### Table of mean nearest-neighbour distance, surface energy and density of states near the Fermi level for films with (010) faces

Here the calculated mean nearest-neighbour distance, surface energy and density of states near the Fermi level are shown for 20 films with (010) faces. The values come from PBEsol calculations carried out in the unnamed plane-wave code.

| crystal | crystal structure | film | mean nearest-neighbour distance (Å) | surface energy (J/m²) | DOS within 0.2 eV of the Fermi level (states/eV per atom) |
|---|---|---|---|---|---|
| HfTi(010) | Cm | 9.2 Å | 2.833 | 1.99 | 1.124 |
| Ba2SrSi6(010) | C2/m | 6.0 Å | 2.723 | 0.72 | 0.559 |
| TiSi(010) | Cmmm | 8.2 Å | 2.624 | 1.41 | 0.881 |
| Sc6As2S(010) | C2/m | 5.6 Å | 2.599 | 1.51 | 1.239 |
| TaWSi4(010) | Cmmm | 15.9 Å | 2.575 | 2.49 | 0.350 |
| Nb4As3P(010) | Cm | 5.1 Å | 2.491 | 2.65 | 0.830 |
| Al2CuRh(010) | C2/m | 5.7 Å | 2.485 | 1.81 | 0.554 |
| TiCoMo(010) | Ima2 | 8.8 Å | 2.434 | 2.91 | 1.214 |
| Al5Ni2Cu3(010) | Cm | 4.0 Å | 2.413 | 1.69 | 0.499 |
| NiPdGe2(010) | Pmc2_1 | 18.0 Å | 2.395 | 1.72 | 0.429 |
| PtSi(010) | Pnma | 7.2 Å | 2.370 | 1.71 | 0.373 |
| Ni2Pd4Si3(010) | Amm2 | 15.9 Å | 2.346 | 2.14 | 0.276 |
| NiPdSi(010) | Amm2 | 16.9 Å | 2.326 | 1.79 | 0.315 |
| CaZrCo4Si4(010) | C2/m | 3.8 Å | 2.313 | 2.26 | 1.078 |
| CoNiSiGe(010) | Pmc2_1 | 5.8 Å | 2.230 | 2.42 | 0.453 |
| TiNb2N3(010) | Cmcm | 22.9 Å | 2.143 | 2.42 | 0.400 |
| Hf2Ti2NbN5(010) | Imm2 | 6.6 Å | 2.110 | 1.57 | 0.433 |
| Nb2Cr2CN(010) | P2_1/m | 9.1 Å | 2.014 | 3.34 | 0.689 |
| NbWO4(010) | Cmmm | 10.6 Å | 1.955 | 1.32 | 0.451 |
| BaN2(010) | C2/c | 6.5 Å | 1.683 | 0.62 | 0.528 |

For these crystals, the surface energy does not follow the density of states near the Fermi level in any clear way. Although CoNiSiGe(010) and NbWO4(010) are close in density of states near the Fermi level (0.453 states/eV per atom and 0.451 states/eV per atom), their surface energy is clearly not the same, at 2.42 J/m² for CoNiSiGe(010) and 1.32 J/m² for NbWO4(010).

Among the crystals, 3 contain cobalt. Their mean surface energy is 2.53 J/m², compared with 1.82 J/m² for the remaining ones. The highest surface energy in the table belongs to Nb2Cr2CN(010) (3.34 J/m²), and the lowest to BaN2(010) (0.62 J/m²).